For 9 crystals of the CdI2 type, minimum direct gap, density and lattice parameter a were computed using PBE+D3(BJ) in GPAW 26.7.0, and the results are collected below. Unlike the other columns, the mean atomic mass needs no calculation, only the formula.

| crystal | minimum direct gap (eV) | mean atomic mass (u) | density (g/cm³) | a (Å) |
|---|---|---|---|---|
| BaCl2 | 4.99 | 69 | 3.301 | 4.77 |
| PbI2 | 2.16 | 154 | 6.108 | 4.56 |
| MgI2 | 3.77 | 93 | 4.595 | 4.12 |
| MgBr2 | 4.38 | 61 | 3.867 | 3.82 |
| HfSe2 | 1.37 | 112 | 7.702 | 3.72 |
| MgCl2 | 5.56 | 32 | 2.403 | 3.62 |
| HfS2 | 1.79 | 81 | 6.230 | 3.60 |
| HfO2 | 4.91 | 70 | 8.257 | 3.24 |
| BeCl2 | 6.24 | 27 | 2.582 | 3.23 |

A higher density tends to come with a smaller minimum direct gap in this set. HfO2 and PbI2 go against this: HfO2 has the higher density (8.257 g/cm³ against 6.108 g/cm³), yet its minimum direct gap is larger, 4.91 eV against 2.16 eV.

In MgCl2 2.403 g/cm³, MgBr2 3.867 g/cm³, MgI2 4.595 g/cm³, only one element changes, moving down its group, and each step raises the density. At 8.257 g/cm³, the density of HfO2 is the highest in the set, while MgCl2 sits at the bottom with 2.403 g/cm³. Averaged over the 3 crystals that contain hafnium, the density is 7.396 g/cm³, against 3.809 g/cm³ for the rest.